Given below are effective hole mass and band gap of 7 crystals of space group P1, as calculated with PBEsol using GPAW. Prior to these calculations, all structures had been relaxed with PBE. Mean atomic masses are taken from the formulas, not from the calculations.

```
crystal      hole mass (mₑ)  band gap (eV)  mean atomic mass (u)
Al7Sb3As3P             0.22          1.231                  57.8
Mg2ZnCdTe4             0.29          1.238                  92.1
ZrHfTi2S8              0.39          0.490                  51.8
ScAl2Ga2N5             0.55          1.840                  30.8
LaYTa2O8               2.06          2.871                  59.8
Li3TaTe4O12            2.60          2.982                  45.2
HfSiGe2N4O2            3.56          2.754                  44.0
```

At 3.56 mₑ, the effective hole mass of HfSiGe2N4O2 is the largest in the table. The smallest is that of Al7Sb3As3P, at 0.22 mₑ. Where the effective hole mass is larger, the band gap is usually larger as well. Compare ZrHfTi2S8 (effective hole mass 0.39 mₑ, band gap 0.490 eV) with Al7Sb3As3P (effective hole mass 0.22 mₑ, band gap 1.231 eV). ZrHfTi2S8 has the larger effective hole mass, yet the smaller band gap. The mean effective hole mass is 2.74 mₑ for the 3 crystals that contain oxygen and 0.36 mₑ for all others.